Data set on germanium-doped crystals: substitution energy, change in volume per atom and distance to the site's neighbours

The table below lists the substitution energy, change in volume per atom and distance to the site's neighbours of 15 germanium-doped crystals, as calculated with r2SCAN+SOC in the unnamed plane-wave code.

| crystal | crystal structure | defect | substitution energy (eV) | change in volume (%) | mean distance to neighbours (Å) |
|---|---|---|---|---|---|
| Nb2GaC | P6_3/mmc | Ge-doped, cell of 32 atoms | 0.13 | −0.10 | 2.9725 |
| Nb3Si | Pm-3n | Ge-doped, cell of 32 atoms | 0.29 | 0.39 | 2.8802 |
| Pd5SnP | P4/mmm | Ge-doped, cell of 28 atoms | 0.69 | −1.03 | 2.8031 |
| In2Pt | antifluorite | Ge-doped, cell of 24 atoms | 0.61 | −1.13 | 2.6474 |
| Cu2HgSiTe4 | I-42m | Ge-doped, cell of 40 atoms | 0.02 | 0.48 | 2.6392 |
| TiAlCu2 | Heusler | Ge-doped, cell of 32 atoms | 0.92 | −0.01 | 2.6224 |
| AlPt | P2_13 | Ge-doped, cell of 32 atoms | 1.72 | 0.37 | 2.6142 |
| Al3Cu2 | P-3m1 | Ge-doped, cell of 30 atoms | 1.19 | 0.83 | 2.5284 |
| Zn2Si2As3P | C2 | Ge-doped, cell of 32 atoms | 1.65 | 0.95 | 2.3961 |
| CuAg2PSe4 | I-4 | Ge-doped, cell of 40 atoms | −0.51 | 0.57 | 2.3817 |
| CoSi2 | fluorite | Ge-doped, cell of 24 atoms | 0.77 | 0.93 | 2.3355 |
| BeAg2SiS4 | I-4 | Ge-doped, cell of 40 atoms | 1.04 | 0.68 | 2.2294 |
| AlInO3 | R3c | Ge-doped, cell of 40 atoms | 5.73 | 1.12 | 1.9221 |
| YC2 | I4/mmm | Ge-doped, cell of 24 atoms | 2.25 | 3.41 | 1.8048 |
| CaLi2SiO4 | I-42m | Ge-doped, cell of 32 atoms | 3.76 | 1.52 | 1.7531 |

The changes in volume per atom range from −1.13 % for Ge-doped In2Pt to 3.41 % for Ge-doped YC2. An inverse relation between distance to the site's neighbours and change in volume per atom is observed: a larger distance to the site's neighbours mostly goes with a smaller change in volume per atom. A counterexample is Ge-doped Zn2Si2As3P, whose distance to the site's neighbours (2.3961 Å) is larger than that of Ge-doped BeAg2SiS4 (2.2294 Å) but whose change in volume per atom (0.95 %) is larger than the value for Ge-doped BeAg2SiS4 (0.68 %).

Neutral defects are considered, with energies referred to the pure elements as the source and sink of atoms.